**Bulk modulus, transverse speed of sound and longitudinal speed of sound of crystals that contain oxygen: calculated values**

Below are the bulk modulus, transverse speed of sound and longitudinal speed of sound of 14 crystals that contain oxygen, all calculated with MACE-MPA-0 using MACE 0.3.16.

| crystal | structure | bulk modulus (GPa) | transverse speed of sound (km/s) | longitudinal speed of sound (km/s) |
|---|---|---|---|---|
| LaCrTeO6 | P-31m | 72.0 | 2.205 | 4.48 |
| MgZnCdO3 | C2/m | 140.5 | 2.918 | 5.84 |
| Na4PbO3 | Cc | 26.4 | 1.770 | 3.28 |
| KLaRu2O6 | Amm2 | 143.0 | 3.144 | 6.01 |
| Zn2SiSnO6 | R3 | 202.8 | 3.995 | 7.39 |
| MoTe3O12 | Im-3m | 157.7 | 4.415 | 7.59 |
| BaEuO2 | P4/mmm | 74.3 | 2.583 | 4.45 |
| ZrSiO4 | F-43m | 99.5 | 2.716 | 7.56 |
| NaLa3Au2O6 | C2/m | 78.0 | 2.034 | 4.19 |
| LaY2ScO6 | R3 | 128.6 | 3.401 | 6.34 |
| Sc2SiSnO7 | Cm | 117.4 | 3.394 | 6.71 |
| IrWO4 | I4_1md | 233.1 | 2.661 | 5.63 |
| Ba2ZnHgO4 | P2 | 63.9 | 1.664 | 3.68 |
| ZnSiO3 | Cm | 97.5 | 3.180 | 5.93 |

Crystals with a higher longitudinal speed of sound mostly have a higher transverse speed of sound as well. The tendency does not hold for ZrSiO4 and LaY2ScO6. With 7.56 km/s against 6.34 km/s, ZrSiO4 has the higher longitudinal speed of sound, but its transverse speed of sound, 2.716 km/s, is lower than that of LaY2ScO6, 3.401 km/s. Although MoTe3O12 and ZrSiO4 match closely in longitudinal speed of sound (7.59 km/s against 7.56 km/s), their transverse speed of sound is clearly different (4.415 km/s against 2.716 km/s). Of the crystals in the table, MoTe3O12 has the highest transverse speed of sound, at 4.415 km/s, and Ba2ZnHgO4 has the lowest transverse speed of sound, at 1.664 km/s.